For 16 films with (100) faces, the surface energy and mean nearest-neighbour distance were calculated with PET-OMat-S using UPET, and the results are collected below.

```
crystal,crystal structure,film,surface energy (J/m²),mean nearest-neighbour distance (Å)
AlPO4(100),I-4,5.1 Å,0.541,1.58
TiVO4(100),P-42_1m,6.8 Å,0.749,1.85
Ga3AsN2(100),I-4m2,5.3 Å,0.858,2.03
Th2CoN3(100),Immm,5.3 Å,1.920,2.08
Nb2S5(100),C2,7.8 Å,-0.013,2.29
VCoSi(100),Pnma,8.8 Å,3.045,2.32
Al2NiCu(100),Imm2,8.2 Å,1.486,2.45
Ti2PdPtSi2(100),Pmn2_1,5.7 Å,2.083,2.47
GdNiSi(100),P4/nmm,6.0 Å,1.151,2.49
Ta2AsP(100),Imm2,5.0 Å,2.321,2.49
NbNiGe2(100),P4/nmm,11.0 Å,1.668,2.51
Cu2Sb(100),P4/nmm,6.1 Å,0.888,2.55
MgZn4Te4Se(100),Imm2,6.5 Å,0.268,2.60
TaAlGa2(100),I-4m2,5.7 Å,1.674,2.71
AuSn2Sb2(100),Aea2,6.6 Å,0.224,2.74
SrCu2Sb2(100),P4/nmm,6.8 Å,0.513,2.76
```

SrCu2Sb2(100) has the largest mean nearest-neighbour distance (2.76 Å) and AlPO4(100) the smallest mean nearest-neighbour distance (1.58 Å). Compared across the table, surface energy and mean nearest-neighbour distance follow no evident pattern.